Computed gap between filled and empty levels and maximum shift of a host atom for a set of point defects in crystals that contain chlorine

The table lists the gap between filled and empty levels and maximum shift of a host atom of 9 point defects in crystals that contain chlorine. We calculate all values with PBEsol in VASP 6.6.1.

```
crystal      crystal structure                                                       defect  gap between filled and empty levels (eV)  max. shift of a host atom (Å)
BaSrCl4                 P4/mmm                            Cl interstitial, cell of 25 atoms                                     0.021                          0.121
LiAg2BrCl2                P3m1                                 Li vacancy, cell of 23 atoms                                     0.000                          0.124
Cs2SnI4BrCl               I4mm                            Sn interstitial, cell of 37 atoms                                     0.000                          0.291
Na3ClO                   Pm-3m                            Li interstitial, cell of 41 atoms                                     0.000                          0.476
YH2Cl                   P6/mmm                             Y interstitial, cell of 33 atoms                                     0.000                          0.510
K3BaSe2Cl               P4/mmm                             K interstitial, cell of 29 atoms                                     0.000                          0.562
Na4TlBrCl4                R-3m  Tl-on-Cl antisite (next to 3 Na and 3 Tl), cell of 30 atoms                                     0.000                          0.887
NaCl                 rock salt                            Cl interstitial, cell of 33 atoms                                     0.736                          1.185
CsHgCl3       cubic perovskite                            Cs interstitial, cell of 41 atoms                                     0.000                          1.573
```

Across the table, the maximum shift of a host atom gives no clear indication of the gap between filled and empty levels. The largest maximum shift of a host atom belongs to the Cs interstitial in CsHgCl3 (1.573 Å) and the smallest maximum shift of a host atom to the Cl interstitial in BaSrCl4 (0.121 Å).